Table of density of states near the Fermi level and net spin moment per atom for crystals that contain vanadium

The density of states near the Fermi level and net spin moment per atom of 9 crystals that contain vanadium were calculated with PBE, using Quantum ESPRESSO 7.5, and are given in the table. The input structures are PBEsol relaxed structures. The mean atomic mass column comes from the formula, not from the calculations.

```
crystal	mean atomic mass (u)	DOS within 0.2 eV of the Fermi level (states/eV per atom)	net moment per atom (μB)
Zr2VMo2N5 (R3m)	49.5	0.519	0.06
Li4VO4 (I-4)	15.9	0.461	0.11
HfVO4 (I-4m2)	48.9	0.551	0.17
VPt4Si3 (Pm)	114.4	0.571	0.23
Li2HfVO4 (P4/mmm)	38.4	0.254	0.24
ZrVIrSi2 (I-4m2)	78.1	0.609	0.44
VCo3 (I4/mmm)	56.9	1.068	0.56
VCo4Ru5 (P4/mmm)	79.2	1.345	0.72
VCrAs2 (P-3m1)	63.2	0.658	0.81
```

Net spin moment per atom is largest for VCrAs2 (0.81 μB) and smallest for Zr2VMo2N5 (0.06 μB). A higher density of states near the Fermi level generally goes with a larger net spin moment per atom here, though not in every case.

One exception: the density of states near the Fermi level of Zr2VMo2N5 is higher than that of Li2HfVO4, 0.519 states/eV per atom against 0.254 states/eV per atom, yet its net spin moment per atom, 0.06 μB, is smaller than 0.24 μB. Crystals that contain oxygen (3 of them) average 0.17 μB in net spin moment per atom. The others average 0.47 μB.